Listed below are 14 nitrogen vacancies in crystals that contain nitrogen with their outward shift of the neighbours, maximum shift of a host atom, defect formation energy and maximum gap near the Fermi level. All values were calculated with PBEsol, using VASP.

```
crystal     crystal structure                                               defect  mean outward shift of neighbours (Å)  max. shift of a host atom (Å)  defect formation energy (eV)  max. gap near the Fermi level (eV)
Cu3N                ReO3 type                          N vacancy, cell of 31 atoms                                 -0.11                           0.11                          1.30                                 0.3
Si2GeSn3N8                 Pm            N vacancy (site 6 of 8), cell of 27 atoms                                  0.79                           0.79                          1.52                                 1.2
MgGeN2                   P3m1           N vacancy (next to 1 Ge), cell of 35 atoms                                 -0.11                           0.11                          1.66                                 0.7
Si4GeSnN8                  Pm            N vacancy (site 7 of 8), cell of 27 atoms                                  0.03                           0.19                          1.74                                 1.5
Si3Sn3N8                   C2            N vacancy (site 1 of 4), cell of 27 atoms                                  0.12                           0.36                          1.97                                 0.8
Sc3In2N5                 C2/m  N vacancy (next to 3 In and 3 Sc), cell of 29 atoms                                  0.04                           0.14                          2.33                                 0.5
Mg2GeSnN4                  Pc            N vacancy (site 2 of 4), cell of 31 atoms                                  0.01                           0.18                          2.66                                 1.3
Si3Ge3N8                   R3           N vacancy (next to 3 Ge), cell of 27 atoms                                 -0.13                           0.14                          2.67                                 1.6
Sc5InN6                  C2/m  N vacancy (next to 1 In and 5 Sc), cell of 35 atoms                                  0.05                           0.22                          2.79                                 0.2
ScAl3Ga4N8                 Pm            N vacancy (site 1 of 8), cell of 31 atoms                                 -0.11                           0.13                          3.12                                 1.0
Y2AlN3                     R3   N vacancy (next to 1 Al and 3 Y), cell of 23 atoms                                 -0.04                           0.11                          4.09                                 0.8
AlGa6InN8               P-42m  N vacancy (next to 1 Al and 3 Ga), cell of 31 atoms                                 -0.03                           0.04                          4.10                                 1.7
Al2Ga3InN6                 Cm  N vacancy (next to 2 Al and 2 Ga), cell of 35 atoms                                 -0.01                           0.18                          4.51                                 1.8
YAl2N3                 Cmc2_1            N vacancy (5-fold site), cell of 35 atoms                                  0.04                           0.18                          4.81                                 1.4
```

At the top of the range in outward shift of the neighbours stands the N vacancy in Si2GeSn3N8, with 0.79 Å. At the bottom stands the N vacancy in Si3Ge3N8, with -0.13 Å. The tendency is for the outward shift of the neighbours to be larger in crystals whose maximum shift of a host atom is larger. The N vacancy in Si3Ge3N8 and the N vacancy in AlGa6InN8 are an exception. The maximum shift of a host atom of the N vacancy in Si3Ge3N8, 0.14 Å, exceeds that of the N vacancy in AlGa6InN8, 0.04 Å, yet the outward shift of the neighbours of the N vacancy in Si3Ge3N8 is smaller: -0.13 Å against -0.03 Å. The energies refer to neutral defects and to exchange of atoms with the pure elements.